## Crystals of three elements: calculated net spin moment per atom and band gap

Using VASP with r2SCAN+rVV10, we calculated the net spin moment per atom and band gap of 6 crystals of three elements, and the results are collected in the table. Before the calculations, each structure was relaxed with r2SCAN. Unlike the other columns, the mean atomic mass comes directly from the formula, not from calculation.

| crystal | structure | mean atomic mass (u) | net moment per atom (μB) | band gap (eV) |
|---|---|---|---|---|
| CsVBr3 | P6_3/mmc | 84.7 | 0.600 | 1.7 |
| Co2As2O7 | C2/m | 34.5 | 0.545 | 1.3 |
| VSnO4 | Cmmm | 38.9 | 0.167 | 0.6 |
| MnFePt6 | P4/mmm | 160.2 | 1.181 | 0.0 |
| MnAlCo2 | Heusler | 49.9 | 1.042 | 0.0 |
| Co3RhRu | Cm | 76.2 | 1.581 | 0.0 |

Sorting by net spin moment per atom shows a tendency: the larger the net spin moment per atom, the smaller the band gap, with some departures. Consider CsVBr3 and VSnO4. Although the net spin moment per atom of CsVBr3 is larger (0.600 μB against 0.167 μB), its band gap is larger: 1.7 eV against 0.6 eV.